**The maximum atomic spin moment and gap between filled and empty levels of point defects in crystals that contain silicon**

The table below lists the maximum atomic spin moment and gap between filled and empty levels of 9 point defects in crystals that contain silicon, calculated with r2SCAN in VASP 6.6.1.

```
crystal  crystal structure                                      defect  max. spin moment of an atom (μB)  gap between filled and empty levels (eV)
MgSiN2               I-42d                Si vacancy, cell of 31 atoms                              0.58                                       0.8
SiCO4               I4_1md                                    12.5% Ga                              0.38                                       0.2
SiC               wurtzite                   H-doped, cell of 48 atoms                              0.38                                       0.1
HfSiO4            I4_1/amd                  Zn-doped, cell of 48 atoms                              0.30                                       0.1
SiO2                  C2/c                  Br-doped, cell of 36 atoms                              0.28                                       2.2
LiSiBO4                I-4                  Zn-doped, cell of 35 atoms                              0.15                                       0.0
Si5GeN8                I-4                                      20% In                              0.13                                       0.0
TiSiC2                P3m1                  In-doped, cell of 36 atoms                              0.06                                       0.0
Si7Ge                   Cm  close pair of Al dopants, cell of 32 atoms                              0.00                                       0.0
```

The maximum atomic spin moment and the gap between filled and empty levels tend to rise together: where the maximum atomic spin moment is larger, the gap between filled and empty levels is mostly larger too. One counterexample is H-doped SiC, whose maximum atomic spin moment of 0.38 μB is larger than that of Br-doped SiO2 (0.28 μB). Its gap between filled and empty levels of 0.1 eV is nevertheless smaller than the 2.2 eV found for Br-doped SiO2. Among these crystals, the Si vacancy in MgSiN2 has the largest maximum atomic spin moment, at 0.58 μB, and Si7Ge (close pair of Al dopants) the smallest, at 0.00 μB.